# Computed elastic constant C13, elastic constant C33 and transverse speed of sound of crystals that contain potassium

The table below lists the elastic constant C13, elastic constant C33 and transverse speed of sound of 15 crystals that contain potassium. All values were calculated with SevenNet-0+D3(BJ) in SevenNet.

| crystal | structure | C13 (GPa) | C33 (GPa) | transverse speed of sound (km/s) |
|---|---|---|---|---|
| KNa4AuSb2 | R-3m | 14.6 | 26.33 | 1.2 |
| KNa4AgSb2 | R-3m | 13.4 | 27.60 | 1.2 |
| KNa4LiSb2 | R-3m | 11.9 | 28.22 | 1.8 |
| RbKSn2O3 | R-3m | 2.4 | 34.76 | 1.9 |
| RbKS | P4/nmm | 10.4 | 41.50 | 1.9 |
| RbKMnF4 | I4mm | 23.4 | 72.81 | 2.3 |
| K3NaS2O8 | P-3m1 | 15.3 | 77.35 | 2.8 |
| K3NaSe2O8 | P-3m1 | 14.8 | 79.19 | 2.4 |
| K2NiO2 | I4/mmm | 19.2 | 85.12 | 2.2 |
| K3NaTe2O8 | P-3m1 | 13.2 | 85.22 | 1.9 |
| KLiBi2O6 | R3 | 56.5 | 140.82 | 2.6 |
| K2BaMgP2O8 | P-3m1 | 35.1 | 147.52 | 3.4 |
| KTaO2 | P6_3/mmc | 72.2 | 175.34 | 2.6 |
| KLaSn2O6 | P4/mmm | 89.4 | 275.24 | 3.5 |
| KLaZr2O6 | P4/mmm | 102.7 | 331.57 | 3.9 |

In general, the elastic constant C33 tends to be higher where the transverse speed of sound is higher. RbKMnF4 and K3NaTe2O8 do not follow the tendency. The transverse speed of sound is 2.3 km/s for RbKMnF4 and 1.9 km/s for K3NaTe2O8, so higher for RbKMnF4, while the elastic constant C33 of RbKMnF4 (72.81 GPa) is lower than that of K3NaTe2O8 (85.22 GPa).